### Computed maximum atomic spin moment and surface energy in films that contain oxygen

This table gives calculated values of the maximum atomic spin moment and surface energy for 11 films that contain oxygen. The calculations used r2SCAN as implemented in VASP.

```
crystal          crystal structure    film  max. spin moment of an atom (μB)  surface energy (J/m²)
KMgNiIO6(11-20)               P312   5.2 Å                             1.041                   0.93
TiFeO3(0001)                   R-3   9.2 Å                             3.696                   0.74
V2Mn2O7(010)                  C2/m  12.8 Å                             4.383                   0.77
InMoO4(010)                   Cmmm  10.2 Å                             0.955                   0.82
TaCrO4(110)                 I4_1md   7.0 Å                             2.842                   1.48
CaRuO3(100)                   Pnma  11.1 Å                             1.555                   1.42
CrIn2TeO8(010)                Cmmm   6.9 Å                             2.055                   0.60
MgCuO3(0001)                   R-3  13.7 Å                             0.761                   0.89
TiRuO4(010)                   Cmmm   9.9 Å                             1.593                   0.77
HfVO4(010)                    Cmmm   9.9 Å                             1.276                   0.99
TiSbO3(11-20)                  R3m   5.6 Å                             0.345                   0.14
```

The largest maximum atomic spin moment in the table belongs to V2Mn2O7(010) (4.383 μB), the smallest to TiSbO3(11-20) (0.345 μB). No consistent pattern links the surface energy to the maximum atomic spin moment in these data.